## Density, mean nearest-neighbour distance and formation energy of crystals that contain silicon

For each of 7 crystals that contain silicon the table gives density, mean nearest-neighbour distance and formation energy from r2SCAN+D3(BJ) calculations run in the unnamed plane-wave code.

```
crystal	structure	density (g/cm³)	mean nearest-neighbour distance (Å)	formation energy (eV/atom)
SiO2	P6_222	2.45	1.61	-3.03
Sc2ZnSiO6	I4/m	4.84	1.85	-2.90
MgSi2GeO7	C2	3.93	1.68	-2.71
SiGeSn2O8	P-1	6.38	1.85	-2.10
SnSiO4	Cmmm	5.96	1.83	-2.29
ScSiS3	P-31m	2.65	2.23	-1.48
Sc2Si2O7	P2_1/m	3.52	1.69	-3.42
```

Crystals with a larger mean nearest-neighbour distance tend to have a higher formation energy. The tendency fails for Sc2ZnSiO6 compared with SnSiO4. Its mean nearest-neighbour distance is larger (1.85 Å against 1.83 Å), but its formation energy is lower (-2.90 eV/atom against -2.29 eV/atom). ScSiS3 has the highest formation energy in the table (-1.48 eV/atom), and Sc2Si2O7 has the lowest formation energy (-3.42 eV/atom).